## Calculated formation energy, maximum zone-centre phonon frequency without LO shift and mean nearest-neighbour distance of crystals of space group C2/c

The formation energy, maximum zone-centre phonon frequency without LO shift and mean nearest-neighbour distance of 17 crystals of space group C2/c have been calculated with MACE-MPA-0, using MACE. The results are collected in the following table.

```
crystal,formation energy (eV/atom),"max. phonon at Γ, no LO shift (cm⁻¹)",mean nearest-neighbour distance (Å)
ZrSi2O6,-3.137,1034.46,1.6774
Zn3As2O8,-1.515,872.98,1.7693
GeSnO3,-1.623,823.20,1.8537
Li2PbO2,-1.534,744.14,1.9502
ScAlO3,-3.324,733.49,1.9206
Na2TaNbO6,-2.646,723.72,2.0643
LiBiO3,-1.336,573.96,2.1054
LaBiO4,-2.155,567.50,2.1667
Na2GeO2,-1.385,498.55,2.0391
CaAg2O2,-1.284,494.36,2.1346
PtP2,-0.608,460.77,2.2638
PdP2,-0.442,416.97,2.2664
NiP2,-0.374,375.37,2.1979
AlCo2Cu,-0.114,369.59,2.5013
LaNbSe4,-1.148,222.59,2.6089
Fe2Pd,0.045,214.48,2.5791
In2CuSn2,0.009,145.23,2.7741
```

A tendency is seen for the mean nearest-neighbour distance to fall as the maximum zone-centre phonon frequency without LO shift rises: a higher maximum zone-centre phonon frequency without LO shift mostly goes with a smaller mean nearest-neighbour distance. An exception is found in LiBiO3 and Na2GeO2: the maximum zone-centre phonon frequency without LO shift of LiBiO3 is higher (573.96 cm⁻¹ against 498.55 cm⁻¹), yet its mean nearest-neighbour distance is larger (2.1054 Å against 2.0391 Å). A steady rise of the maximum zone-centre phonon frequency without LO shift is found down the group in the series NiP2 375.37 cm⁻¹, PdP2 416.97 cm⁻¹, PtP2 460.77 cm⁻¹. The maximum zone-centre phonon frequency without LO shift ranges from 145.23 cm⁻¹ for In2CuSn2 to 1034.46 cm⁻¹ for ZrSi2O6.